Band gap and effective hole mass of crystals that contain oxygen

Below you will find 13 crystals that contain oxygen, together with their band gap and effective hole mass. These numbers were calculated using SIESTA and vdW-DF-cx. Before these calculations, the crystal structures were relaxed with a different method, PBEsol. The mean atomic mass is fixed by the formula alone, so it does not depend on the calculations.

```json
[
  {"crystal": "ZrWO5", "structure": "Pmn2_1", "mean atomic mass (u)": 50.72, "band gap (eV)": 1.0, "hole mass (mₑ)": 2.63},
  {"crystal": "TiMn3O6", "structure": "R3", "mean atomic mass (u)": 30.87, "band gap (eV)": 0.4, "hole mass (mₑ)": 1.16},
  {"crystal": "TiO2", "structure": "Pbcn", "mean atomic mass (u)": 26.62, "band gap (eV)": 2.6, "hole mass (mₑ)": 1.44},
  {"crystal": "TiGe2SnO6", "structure": "P4/mmm", "mean atomic mass (u)": 40.78, "band gap (eV)": 1.5, "hole mass (mₑ)": 1.39},
  {"crystal": "Li2NbBiO6", "structure": "R-3", "mean atomic mass (u)": 41.18, "band gap (eV)": 1.3, "hole mass (mₑ)": 2.23},
  {"crystal": "Li2ZrWO6", "structure": "R3", "mean atomic mass (u)": 38.49, "band gap (eV)": 3.1, "hole mass (mₑ)": 2.25},
  {"crystal": "BeSnO2", "structure": "I-42d", "mean atomic mass (u)": 39.93, "band gap (eV)": 0.6, "hole mass (mₑ)": 0.61},
  {"crystal": "Li2TaNbO6", "structure": "R3", "mean atomic mass (u)": 38.37, "band gap (eV)": 3.4, "hole mass (mₑ)": 1.98},
  {"crystal": "Hf3Si2Ge2SnO16", "structure": "Pmm2", "mean atomic mass (u)": 46.32, "band gap (eV)": 1.6, "hole mass (mₑ)": 1.57},
  {"crystal": "HfGeO4", "structure": "Cmmm", "mean atomic mass (u)": 52.52, "band gap (eV)": 1.5, "hole mass (mₑ)": 1.70},
  {"crystal": "BaCaHf2O6", "structure": "P4/mmm", "mean atomic mass (u)": 63.04, "band gap (eV)": 3.6, "hole mass (mₑ)": 1.22},
  {"crystal": "ZnBeO2", "structure": "I-42d", "mean atomic mass (u)": 26.60, "band gap (eV)": 2.9, "hole mass (mₑ)": 0.98},
  {"crystal": "MgTaNbO6", "structure": "P-42_1m", "mean atomic mass (u)": 43.79, "band gap (eV)": 2.3, "hole mass (mₑ)": 1.90}
]
```

The band gap ranges from 0.4 eV for TiMn3O6 up to 3.6 eV for BaCaHf2O6. If you compare the effective hole mass with the band gap, you will not find any clear pattern here.